Data set: mean nearest-neighbour distance and density of crystals of three elements

We calculate the mean nearest-neighbour distance and density of 15 crystals of three elements with MACE-MPA-0, running MACE 0.3.16, and collect the results in this table. Unlike the other columns, the mean atomic mass follows from the formula rather than from the calculations.

```
crystal,structure,mean nearest-neighbour distance (Å),mean atomic mass (u),density (g/cm³)
ZnNi2O4,spinel,1.9744,35.25,5.724
MgZn3O4,Pm,1.9948,35.56,4.786
InBiH6,P4/mmm,1.9680,41.23,4.197
Cu2SeO,P3m1,2.0510,55.52,6.051
Si4Sn3C,Pm,2.2515,60.06,4.466
InCo2Ni,Cmmm,2.6374,72.84,9.072
Si7Ge2Sn7,P3m1,2.5461,73.30,4.519
TaNiSi2,I4/mmm,2.6300,73.95,9.112
MnCu3Sb2,P4mm,2.6461,81.52,7.962
Ga5Sb3As2,R3m,2.5752,86.37,5.235
Ge2PbC,R3m,2.1856,91.12,7.163
Co3PdTe4,P2/m,2.6296,99.20,8.679
CuAg2Sn,Pm,2.8404,99.50,9.273
HfMoGe2,Immm,2.6438,104.92,10.166
Lu4CoSn8,Pmm2,2.9088,131.42,9.029
```

The density and the mean nearest-neighbour distance tend to rise together: a higher density usually comes with a larger mean nearest-neighbour distance. Compare ZnNi2O4 with Si4Sn3C: ZnNi2O4 has a higher density (5.724 g/cm³ against 4.466 g/cm³), and still its mean nearest-neighbour distance is smaller (1.9744 Å against 2.2515 Å). Cu2SeO also breaks the tendency: its density of 6.051 g/cm³ is higher than the 4.519 g/cm³ of Si7Ge2Sn7, yet its mean nearest-neighbour distance of 2.0510 Å is smaller than the 2.5461 Å of Si7Ge2Sn7. At 10.166 g/cm³, the density of HfMoGe2 is the highest in the table. InBiH6 sits at the other end with 4.197 g/cm³.